### Crystals of two elements and their calculated density, formation energy and volume per atom

The table below lists the density, formation energy and volume per atom of 12 crystals of two elements, which we calculate with PBE+D3(BJ) in GPAW 26.7.0. The mean atomic mass in the table is not a result of the calculations but follows from the formula.

```
crystal             density (g/cm³)  formation energy (eV/atom)  volume per atom (Å³)  mean atomic mass (u)
SiC (NiAs type)               4.010                       0.422                   8.3                 20.05
MoN (NiAs type)               9.310                      -0.521                   9.8                 54.98
MoN (P6_3mc)                  9.261                      -0.532                   9.9                 54.98
FeSe2 (Pnnm)                  7.314                      -0.445                  16.2                 71.26
CuCl2 (CdI2 type)             3.793                      -0.512                  19.6                 44.82
InS (rock salt)               5.540                      -0.538                  22.0                 73.44
SnC (P6_3/mmc)                4.918                       1.285                  22.1                 65.36
ZrS2 (I4_1/amd)               3.787                      -1.583                  22.7                 51.78
NbTe2 (CdI2 type)             7.775                      -0.431                  24.8                116.04
CuI (wurtzite)                5.850                      -0.282                  27.0                 95.22
Te2S (C2)                     5.828                      -0.044                  27.3                 95.75
KBi2 (cubic Laves)            7.184                      -0.301                  35.2                152.35
```

Comparing the formation energy with the volume per atom, we see no consistent pattern in this table. SnC has the highest formation energy in the table, 1.285 eV/atom, and ZrS2 has the lowest, -1.583 eV/atom. A close match in formation energy, -0.532 eV/atom for MoN (P6_3mc) and -0.538 eV/atom for InS, comes here with a clear gap in volume per atom, 9.9 Å³ against 22.0 Å³.